For 12 crystals of space group Cm, the table reports density and volume per atom as obtained from calculations with PBEsol. These calculations were carried out in SIESTA 5.4.2. The column of mean atomic masses is derived from the formulas, not from the calculations.

| crystal | density (g/cm³) | mean atomic mass (u) | volume per atom (Å³) |
|---|---|---|---|
| NbVO5 | 4.1 | 32.0 | 12.941 |
| TiNb2VO8 | 4.5 | 34.4 | 12.658 |
| AlGaInN3 | 5.6 | 42.3 | 12.481 |
| HfTi2WO8 | 6.4 | 48.8 | 12.746 |
| Al3CuAg | 5.5 | 50.5 | 15.107 |
| Si5GeSn2 | 3.9 | 56.3 | 23.864 |
| Ge2Sb2S5 | 4.4 | 61.0 | 22.840 |
| ZrHf5C5N | 12.0 | 88.1 | 12.235 |
| HfCrAs4 | 8.5 | 88.4 | 17.291 |
| Pt8Si7Ge | 12.5 | 114.4 | 15.193 |
| ZnCdHg3Te4Se | 6.9 | 136.9 | 32.748 |
| Hg6Te3SeS2 | 7.8 | 144.1 | 30.607 |

ZnCdHg3Te4Se shows the largest volume per atom in the table, with 32.748 Å³. ZrHf5C5N lies at the other end, with 12.235 Å³. Crystals with a higher mean atomic mass tend to have a larger volume per atom. One exception concerns ZrHf5C5N and NbVO5. Of the two, ZrHf5C5N has the higher mean atomic mass, at 88.1 u compared with 32.0 u. Its volume per atom of 12.235 Å³ is nevertheless smaller than the 12.941 Å³ found for NbVO5. A mean volume per atom of 12.782 Å³ is found for the 3 crystals that contain oxygen. The other crystals give a mean of 20.263 Å³.